The table lists the Debye temperature and elastic constant C44 of 15 crystals that contain silicon, calculated with PBEsol in VASP. The formula alone sets the mean atomic mass, so this column is not a calculated result.

```
crystal             mean atomic mass (u)  elastic Debye temperature (K)  C44 (GPa)
WSi2 (P6_222)                      80.00                            552        146
Ti3CoSi8 (Pm-3m)                   35.60                            383         45
NiRuSi4 (R-3m)                     45.35                            384         49
ZnSiO3 (R3c)                       28.29                            831        127
TaPdSi (P-62m)                    105.15                            405        131
Hf2SiGeO8 (I-4)                    48.81                            552         84
WSiGe (P4/nmm)                     94.85                            530        182
Si2Pb (P3m1)                       87.79                            267         30
Si11Sn (P-4m2)                     35.64                            533         66
Si3Ge (R-3m)                       39.22                            517         53
FeSi2 (P4/mmm)                     37.34                            730        116
Si7PbC8 (F-43m)                    31.24                            845        194
Ca6SiSnO2 (P4/mmm)                 41.93                            467         53
TiSi2 (P6_222)                     34.68                            742         88
Si2SnC (I-42d)                     46.72                            498         94
```

Si7PbC8 tops the table in Debye temperature with 845 K. Si2Pb sits at the bottom with 267 K. The Debye temperature and the elastic constant C44 mostly increase together across the table. Compare Hf2SiGeO8 and TaPdSi. The Debye temperature of Hf2SiGeO8 is higher, 552 K against 405 K, yet its elastic constant C44 of 84 GPa is lower than the 131 GPa of TaPdSi. The tendency also fails for TiSi2 relative to WSiGe. The Debye temperature of TiSi2 is higher, at 742 K against 530 K, but its elastic constant C44 is lower, at 88 GPa against 182 GPa. The Debye temperature hardly separates WSiGe (530 K) from Si11Sn (533 K), while the elastic constant C44 does: 182 GPa against 66 GPa.